# Densities of crystals that contain aluminium

The following table contains calculated values of densities for 10 crystals that contain aluminium. The calculations were carried out in SIESTA with vdW-DF-C09. The mean atomic mass is not calculated in the same way as the other columns. It is obtained from the formula alone.

| crystal | density (g/cm³) | mean atomic mass (u) |
|---|---|---|
| YAl3PN3 (Cm) | 3.6 | 30.36 |
| AlBAsN (P-6m2) | 3.5 | 31.68 |
| YAl3P3N (Cm) | 2.9 | 34.60 |
| AlCuS2 (P6_3/mmc) | 3.5 | 38.66 |
| Mg10AlBi (C2) | 2.9 | 39.92 |
| Al2InP2N (P3m1) | 3.6 | 40.79 |
| AlBSbN (P-6m2) | 4.4 | 43.39 |
| Al3NiCu2 (Fmm2) | 5.5 | 44.46 |
| Al4Ni3Os (Im-3m) | 7.9 | 59.28 |
| Al2Ga2In4Sb3As5 (Cm) | 5.1 | 87.04 |

- When the crystals are compared in pairs, the one with the higher density usually also has the higher mean atomic mass.
- The trend does not hold everywhere. Compared with Mg10AlBi, YAl3PN3 has a higher density (3.6 g/cm³ against 2.9 g/cm³), but its mean atomic mass is lower (30.36 u against 39.92 u).
- Why is Mg10AlBi less dense than YAl3PN3 when its atoms are heavier? The atoms of Mg10AlBi take up more room (22.7 Å³ compared with 14.1 Å³), and this outweighs the greater mass.
- The table can be split into the 5 crystals that contain nitrogen and the rest. The mean density is 3.6 g/cm³ for the first group and 5.0 g/cm³ for the second.